## Crystals of space group I4_1md: elastic constant C44, elastic constant C12 and Poisson's ratio

The following table gathers 6 crystals of space group I4_1md. For each of them, the elastic constant C44, elastic constant C12 and Poisson's ratio were obtained by calculation with PBE in the unnamed plane-wave code.

| crystal | C44 (GPa) | C12 (GPa) | Poisson's ratio |
|---|---|---|---|
| HfVO4 | 104 | 31 | 0.293 |
| HfGeO4 | 105 | 26 | 0.286 |
| TaAs | 91 | 143 | 0.262 |
| TaP | 116 | 152 | 0.247 |
| NbN | 210 | 143 | 0.203 |
| TaN | 233 | 156 | 0.199 |

- The highest elastic constant C12 in the table belongs to TaN (156 GPa), the lowest to HfGeO4 (26 GPa).
- On the whole, the elastic constant C12 is lower where the Poisson's ratio is higher. This is a tendency, not a strict law.
- Compare HfVO4 with HfGeO4. The Poisson's ratio is 0.293 for HfVO4 and 0.286 for HfGeO4, so that of HfVO4 is higher. Even so, the elastic constant C12 of HfVO4, 31 GPa, is higher than that of HfGeO4, 26 GPa.
- Along the series TaN 156 GPa, TaP 152 GPa, TaAs 143 GPa, in which a single element moves down its group, the elastic constant C12 goes down with every step.
- The 3 crystals that contain tantalum have a mean elastic constant C12 of 150 GPa, the others one of 67 GPa.